This table lists 11 crystals that contain nitrogen together with their longitudinal speed of sound, mean nearest-neighbour distance and maximum zone-centre phonon frequency without LO shift, each computed with MACE-MPA-0 as implemented in MACE.

```
crystal     structure  longitudinal speed of sound (km/s)  mean nearest-neighbour distance (Å)  max. phonon at Γ, no LO shift (cm⁻¹)
YSc2In3N6          Cm                                6.55                                 2.29                                   553
Hf3CN2          P-3m1                                6.05                                 2.27                                   510
Y2Sc5N7          C2/m                                8.92                                 2.26                                   636
Nb4VC2N3        P-6m2                                8.50                                 2.20                                   598
Hf2VN3           P2/m                                5.87                                 2.19                                   561
ZrHfAlN3         P3m1                                6.54                                 2.16                                   616
TiNbW3N5         P3m1                                7.17                                 2.15                                   576
VMo2N3          P-6m2                                8.54                                 2.14                                   633
Zr3Sn3N8         Imm2                                5.93                                 2.13                                   637
VSb3N5             Cm                                3.84                                 2.00                                   889
Si3Ge2SnN8         Pm                                7.54                                 1.79                                   946
```

A higher maximum zone-centre phonon frequency without LO shift is, for the most part, accompanied by a smaller mean nearest-neighbour distance. One exception is Y2Sc5N7 relative to TiNbW3N5. The maximum zone-centre phonon frequency without LO shift is 636 cm⁻¹ for Y2Sc5N7 and 576 cm⁻¹ for TiNbW3N5, but the mean nearest-neighbour distance of Y2Sc5N7, 2.26 Å, is larger than the 2.15 Å of TiNbW3N5. Across the table, the mean nearest-neighbour distance spans from 1.79 Å in Si3Ge2SnN8 up to 2.29 Å in YSc2In3N6.